Crystals that contain aluminium: effective hole mass, formation energy and mean nearest-neighbour distance

For 9 crystals that contain aluminium, we worked out the effective hole mass, formation energy and mean nearest-neighbour distance. The method was PBEsol, and the program was VASP 6.6.1. The table shows the values.

| crystal | hole mass (mₑ) | formation energy (eV/atom) | mean nearest-neighbour distance (Å) |
|---|---|---|---|
| AlAgSiTe4 (I-4) | 0.247 | -0.185 | 2.586 |
| Al3InSbAsP2 (Pm) | 0.213 | -0.298 | 2.436 |
| AlGa3In2AsP5 (Cm) | 0.222 | -0.325 | 2.398 |
| Al3In3AsP5 (Cm) | 0.287 | -0.356 | 2.413 |
| Al3InAg4Se8 (C2) | 0.272 | -0.519 | 2.465 |
| ScAl2Ga3N6 (P3m1) | 0.825 | -1.064 | 1.935 |
| Al5B2N7 (R3m) | 0.819 | -1.199 | 1.746 |
| Y2ScAl2InN6 (C2/m) | 0.365 | -1.234 | 2.196 |
| MgAl2SnO6 (R32) | 0.647 | -2.528 | 1.911 |

Of all the crystals, AlAgSiTe4 has the highest formation energy (-0.185 eV/atom). MgAl2SnO6 has the lowest formation energy (-2.528 eV/atom). The mean nearest-neighbour distance and the formation energy tend to rise together. A crystal with a larger mean nearest-neighbour distance usually has a higher formation energy too. Al3InAg4Se8 does not fit the trend when compared with AlGa3In2AsP5. It has the larger mean nearest-neighbour distance of the two (2.465 Å and 2.398 Å). However, its formation energy is lower (-0.519 eV/atom and -0.325 eV/atom). The 3 crystals that contain arsenic have a mean formation energy of -0.326 eV/atom. For the rest, the mean is -1.121 eV/atom.